We calculated the maximum zone-centre phonon frequencies without LO shift for 11 crystals that contain silicon, using RPBE in VASP, and collected the results in the table that follows. Keep in mind that the mean atomic mass is fixed by the formula and isn't calculated.

```
crystal     structure  mean atomic mass (u)  max. phonon at Γ, no LO shift (cm⁻¹)
SiC3            P-4m2                    16                                1027.0
MgSiN2           P3m1                    20                                1014.5
MgSiSbN          P3m1                    47                                 834.4
SiC       zinc blende                    20                                 767.6
SiGe3           P-3m1                    61                                 374.3
SiGe7            Pmm2                    67                                 362.5
TiSi             Cmmm                    38                                 344.6
SiGeSn2          P3m1                    85                                 319.5
Pt2Si          I4/mmm                   139                                 313.9
GaAgSi   half-Heusler                    69                                 197.4
GaAuSi   half-Heusler                    98                                 179.2
```

If you sort by mean atomic mass, the maximum zone-centre phonon frequencies without LO shift tend to drop as you go, so a higher mean atomic mass mostly goes with a lower maximum zone-centre phonon frequency without LO shift. The tendency does not hold for every pair. SiGe3 has the higher mean atomic mass (61 u against 38 u for TiSi), yet its maximum zone-centre phonon frequency without LO shift of 374.3 cm⁻¹ is higher than that of TiSi, at 344.6 cm⁻¹. Of all the crystals here, the maximum zone-centre phonon frequency without LO shift is highest for SiC3 (1027.0 cm⁻¹) and lowest for GaAuSi (179.2 cm⁻¹).